This section records the density of states near the Fermi level and distance to the site's neighbours calculated for 10 point defects in crystals that contain copper. All values came from PBEsol calculations carried out in VASP.

```
crystal    crystal structure                      defect  DOS within 0.4 eV of the Fermi level (states/eV per atom)  mean distance to neighbours (Å)
CoCuPt                  P3m1                    11.1% Ag                                                      0.985                           2.6714
Al3Cu4Ru3                 Pm                      25% Pd                                                      0.635                           2.6630
LaCuSi              P6_3/mmc  Pb-doped, cell of 24 atoms                                                      0.608                           2.6290
Al3Ni2Cu                P4mm  Ga-doped, cell of 24 atoms                                                      0.321                           2.8194
Cu2Sb                 P4/nmm  Ni-doped, cell of 24 atoms                                                      0.321                           2.6329
KCuF3       cubic perovskite                    14.3% Au                                                      0.312                           2.1779
Cu3Ag                   C2/m                    5.56% Pd                                                      0.302                           2.6452
Cu                       fcc  Au-doped, cell of 27 atoms                                                      0.282                           2.5847
Al2Cu           antifluorite                      25% Ge                                                      0.268                           2.4881
Al3CuPt                 P3m1  Ni-doped, cell of 30 atoms                                                      0.202                           2.6159
```

The distance to the site's neighbours ranged from 2.1779 Å for KCuF3 with 14.3% Au to 2.8194 Å for Ga-doped Al3Ni2Cu. The distance to the site's neighbours and the density of states near the Fermi level generally rose together: a larger distance to the site's neighbours mostly went with a higher density of states near the Fermi level. One exception was Ni-doped Al3CuPt, whose distance to the site's neighbours of 2.6159 Å was larger than the 2.1779 Å of KCuF3 with 14.3% Au, while its density of states near the Fermi level, 0.202 states/eV per atom, was lower than that of KCuF3 with 14.3% Au, 0.312 states/eV per atom. Another such case was found for Ga-doped Al3Ni2Cu and Al3Cu4Ru3 with 25% Pd. Of the two, Ga-doped Al3Ni2Cu had the larger distance to the site's neighbours, at 2.8194 Å compared with 2.6630 Å for Al3Cu4Ru3 with 25% Pd, but its density of states near the Fermi level was lower, at 0.321 states/eV per atom against 0.635 states/eV per atom. Although their distance to the site's neighbours was almost identical, 2.6630 Å for Al3Cu4Ru3 with 25% Pd and 2.6452 Å for Cu3Ag with 5.56% Pd, the two differed clearly in density of states near the Fermi level, with 0.635 states/eV per atom against 0.302 states/eV per atom.